# The density of states near the Fermi level and defect formation energy of hafnium vacancies

We look at the density of states near the Fermi level and defect formation energy of 13 hafnium vacancies. The numbers are calculated, not measured. The method is PBEsol, and the program is GPAW.

```
crystal    crystal structure                                                                 defect  DOS within 0.4 eV of the Fermi level (states/eV per atom)  defect formation energy (eV)
HfAl3                 I4/mmm                                           Hf vacancy, cell of 31 atoms                                                      0.304                          0.63
Hf                       fcc                                           Hf vacancy, cell of 26 atoms                                                      1.331                          2.18
Hf5CN4                  R-3m                             Hf vacancy (site 2 of 3), cell of 29 atoms                                                      0.238                          2.64
Zr2Hf3CN4                 Cm                             Hf vacancy (site 2 of 3), cell of 29 atoms                                                      0.217                          4.19
Hf2Ge                 I4/mcm                                           Hf vacancy, cell of 23 atoms                                                      0.656                          4.20
ZrHfN2                 P-6m2                                           Hf vacancy, cell of 35 atoms                                                      0.264                          4.33
HfTi3CN                 Amm2                                           Hf vacancy, cell of 23 atoms                                                      0.683                          4.77
HfW2             cubic Laves                                           Hf vacancy, cell of 23 atoms                                                      0.702                          6.16
HfTaNbC3                P3m1                                           Hf vacancy, cell of 23 atoms                                                      0.279                          6.76
HfTaC2                P4/mmm                                           Hf vacancy, cell of 31 atoms                                                      0.250                          7.01
Hf4C3N                 Pm-3m                     Hf vacancy (next to 4 C and 2 N), cell of 31 atoms                                                      0.183                          7.13
Hf3TiNbC5                R3m                             Hf vacancy (site 3 of 3), cell of 29 atoms                                                      0.341                          9.38
HfC                   I4/mmm  Hf vacancy, +0.5% biaxial strain in the (001) plane, cell of 31 atoms                                                      0.248                          9.49
```

In this table, knowing the defect formation energy of a crystal tells us little about its density of states near the Fermi level. Split the table into two groups. The 8 crystals that contain carbon average 0.305 states/eV per atom in density of states near the Fermi level. The rest average 0.651 states/eV per atom. The Hf vacancy in Hf has the highest density of states near the Fermi level here, 1.331 states/eV per atom. The Hf vacancy in Hf4C3N has the lowest, 0.183 states/eV per atom.

Each defect is neutral. The reference for its energy is exchange of atoms with the pure elements.